The following 11 films that contain germanium are listed with their surface energy relative to the bulk and H2, band gap and electron affinity, as calculated in GPAW with PBE.

```
crystal          crystal structure              film  surface energy against bulk and H2 (J/m²)  band gap (eV)  electron affinity (eV)
SiGe2Sn(001)                  C2/m  21.3 Å, H-capped                                      0.513           0.23                   4.184
Si7Ge(010)                    Cmm2   4.7 Å, H-capped                                      0.419           1.06                   3.998
SiGe4(100)                    C2/m   5.8 Å, H-capped                                      0.397           1.60                   3.410
SiGe5(010)                    Imm2   6.1 Å, H-capped                                      0.346           1.24                   3.514
Si3Ge2(100)                   C2/m  11.4 Å, H-capped                                      0.300           1.06                   3.626
SiGe4Sn(11-20)                P3m1   4.1 Å, H-capped                                      0.271           1.77                   3.212
Si4Ge(100)                    C2/m   5.6 Å, H-capped                                      0.251           1.83                   3.304
SiGe(11-20)                   R-3m   4.0 Å, H-capped                                      0.220           2.07                   2.974
Si2Ge(11-20)                  P3m1   5.9 Å, H-capped                                      0.186           1.52                   3.279
Si3Ge(11-20)                   R3m   3.9 Å, H-capped                                      0.169           2.13                   2.961
Si3Ge2Sn(11-20)               P3m1   8.1 Å, H-capped                                      0.139           1.17                   3.432
```

As a tendency, surface energy relative to the bulk and H2 is higher in crystals whose electron affinity is larger. Compare Si3Ge2Sn(11-20) and SiGe4Sn(11-20): electron affinity 3.432 eV against 3.212 eV, surface energy relative to the bulk and H2 0.139 J/m² against 0.271 J/m². Here the larger electron affinity comes with a surface energy relative to the bulk and H2 that is lower. The electron affinity of SiGe4(100) (3.410 eV) is close to that of Si3Ge2Sn(11-20) (3.432 eV). Their surface energies relative to the bulk and H2 differ clearly: 0.397 J/m² against 0.139 J/m².